Calculated formation energy and effective electron mass of crystals that contain aluminium

With r2SCAN in VASP 6.6.1, the formation energy and effective electron mass were calculated for 8 crystals that contain aluminium. The table collects the results. The mean atomic mass is not a result of the calculations. It follows directly from the chemical formula.

```
crystal,formation energy (eV/atom),electron mass (mₑ),mean atomic mass (u)
Sc2Al2InN5 (Immm),-1.293,0.70,32.9
Mg4ScAlO7 (P6_3/mmc),-3.203,0.46,21.6
AlGa2Au3O6 (C2/m),-1.615,0.45,71.1
Al2Ga2GeO8 (C2/m),-2.538,0.36,30.3
Al2CS (P-4m2),-0.713,0.27,24.5
AlGaIn2N4 (Cm),-0.601,0.14,47.8
YAlIn2N4 (I-4m2),-0.672,0.12,50.2
Al2Ga3In4BSb10 (C2),-0.118,0.03,97.5
```

Across the table, a smaller effective electron mass is mostly found in crystals whose formation energy is higher. For Sc2Al2InN5 and Al2Ga2GeO8 the tendency is reversed: formation energy -1.293 eV/atom against -2.538 eV/atom, effective electron mass 0.70 mₑ against 0.36 mₑ, so Sc2Al2InN5 has the higher formation energy but the larger effective electron mass. The largest effective electron mass in the table belongs to Sc2Al2InN5, at 0.70 mₑ, and the smallest to Al2Ga3In4BSb10, at 0.03 mₑ.